**Computed minimum optical phonon frequency and shear modulus for crystals of space group Pm**

This table gives calculated values, not measured ones: the minimum optical phonon frequency and shear modulus of 8 crystals of space group Pm, obtained with PET-OMat-S+D3(BJ) in UPET 0.3.1. We take the mean atomic mass from the formula, not from the calculations.

```json
[
  {"crystal": "Sb4Te3Se3", "mean atomic mass (u)": 110.68, "min. optical phonon at Γ (cm⁻¹)": 14, "shear modulus (GPa)": 11},
  {"crystal": "BiSbTe2Se", "mean atomic mass (u)": 132.98, "min. optical phonon at Γ (cm⁻¹)": 42, "shear modulus (GPa)": 17},
  {"crystal": "BiSb3Te4Se2", "mean atomic mass (u)": 124.26, "min. optical phonon at Γ (cm⁻¹)": 36, "shear modulus (GPa)": 18},
  {"crystal": "Bi3SbTe5Se", "mean atomic mass (u)": 146.57, "min. optical phonon at Γ (cm⁻¹)": 36, "shear modulus (GPa)": 18},
  {"crystal": "Zn2TeSe", "mean atomic mass (u)": 84.33, "min. optical phonon at Γ (cm⁻¹)": 36, "shear modulus (GPa)": 24},
  {"crystal": "Mo4Te3SeS4", "mean atomic mass (u)": 81.15, "min. optical phonon at Γ (cm⁻¹)": 19, "shear modulus (GPa)": 30},
  {"crystal": "Al2AsP", "mean atomic mass (u)": 39.96, "min. optical phonon at Γ (cm⁻¹)": 65, "shear modulus (GPa)": 43},
  {"crystal": "SiGeSnN4", "mean atomic mass (u)": 39.35, "min. optical phonon at Γ (cm⁻¹)": 76, "shear modulus (GPa)": 63}
]
```

Crystals with a higher shear modulus mostly have a lower mean atomic mass. Bi3SbTe5Se departs from this tendency: its shear modulus is higher than that of Sb4Te3Se3 (18 GPa against 11 GPa), yet its mean atomic mass is higher (146.57 u against 110.68 u). For the 4 crystals that contain antimony, the mean shear modulus comes to 16 GPa. The remaining crystals average 40 GPa. The shear modulus ranges from 11 GPa for Sb4Te3Se3 to 63 GPa for SiGeSnN4.